Below are maximum zone-centre phonon frequency without LO shift and bulk modulus for 13 crystals that contain tin. All numbers come from PET-MAD-S 1.6+D3(BJ) calculations run in UPET.

| crystal | structure | max. phonon at Γ, no LO shift (cm⁻¹) | bulk modulus (GPa) |
|---|---|---|---|
| Mg2SiSnN4 | I-4 | 794.3 | 153.95 |
| HfSnSe3S | P3m1 | 294.6 | 36.79 |
| SiSn2PbO8 | Cmmm | 796.4 | 207.91 |
| PtSn3Se2S6 | Cm | 350.0 | 41.68 |
| ZrSn3Se4S4 | P3m1 | 352.0 | 38.50 |
| ZrSnSe3S | Cm | 307.1 | 32.77 |
| Hf2TiSnS8 | Cm | 356.2 | 36.53 |
| Si2Ge2SnC | P3m1 | 749.2 | 89.13 |
| TiSn2Se2S4 | P3m1 | 370.1 | 39.61 |
| Si6SnC7 | R3m | 928.9 | 197.72 |
| Sn3SeS5 | P3m1 | 365.6 | 39.56 |
| Cs2SnF6 | Fm-3m | 552.0 | 19.02 |
| Mg2GeSnN4 | Pc | 739.7 | 141.96 |

The bulk modulus mostly follows the maximum zone-centre phonon frequency without LO shift: the higher the one, the higher the other, with some exceptions. Compare Cs2SnF6 with PtSn3Se2S6. The maximum zone-centre phonon frequency without LO shift of Cs2SnF6 is 552.0 cm⁻¹, that of PtSn3Se2S6 350.0 cm⁻¹, and yet the bulk modulus of Cs2SnF6 (19.02 GPa) is lower than that of PtSn3Se2S6 (41.68 GPa). Between HfSnSe3S (294.6 cm⁻¹) and Si6SnC7 (928.9 cm⁻¹) lies the whole spread of maximum zone-centre phonon frequency without LO shift in this table. Not all of these crystals are known to be makeable. The calculations do not tell, and some exist only on paper.